Crystals of space group P4/mmm: maximum atomic spin moment, formation energy and volume per atom

Here 6 crystals of space group P4/mmm appear with their maximum atomic spin moment, formation energy and volume per atom, each computed with PBE+U using VASP. Such calculations leave open whether all these crystals can be made, and several of them exist only as calculated structures.

| crystal | max. spin moment of an atom (μB) | formation energy (eV/atom) | volume per atom (Å³) |
|---|---|---|---|
| Ba2HfMnO6 | 3.6 | -3.108 | 13.8 |
| Na4CrCuF8 | 3.6 | -2.649 | 14.3 |
| BaLuNi2O5 | 1.6 | -2.342 | 12.5 |
| LiNi5O5F | 1.8 | -1.537 | 9.3 |
| GdYCo4B4 | 6.9 | -0.548 | 12.0 |
| BaGd2B18 | 6.9 | -0.431 | 10.3 |

Crystals with a larger volume per atom mostly have a lower formation energy. Na4CrCuF8 and Ba2HfMnO6 go against this tendency: Na4CrCuF8 has the larger volume per atom (14.3 Å³ against 13.8 Å³), yet its formation energy is higher (-2.649 eV/atom against -3.108 eV/atom).